The table below gives the elastic constant C33 and elastic constant C13 of 9 crystals of three elements, calculated with SevenNet-0 in SevenNet. The column of mean atomic mass follows directly from each formula rather than from the calculations.

```
crystal	C33 (GPa)	mean atomic mass (u)	C13 (GPa)
EuNb2O6 (P4/mmm)	336	48.20	108
Ga2Ni2N (P4/mmm)	372	54.17	102
FeCoNi (P3m1)	267	57.82	65
TiCo3Cu4 (P3m1)	225	59.86	74
LuYO3 (P-3m1)	187	62.37	108
Fe2NiRu (P4/mmm)	202	67.86	164
InNiPd (P4/nmm)	196	93.31	116
CoPdPt (P3m1)	280	120.14	77
InNiAu2 (I-4m2)	136	141.86	110
```

The elastic constant C33 ranges from 136 GPa for InNiAu2 to 372 GPa for Ga2Ni2N. Where the elastic constant C33 is higher, the mean atomic mass is generally lower. One departure from the tendency involves CoPdPt and LuYO3. Although CoPdPt has the higher elastic constant C33 of the two, at 280 GPa against 187 GPa, its mean atomic mass of 120.14 u is higher than the 62.37 u of LuYO3.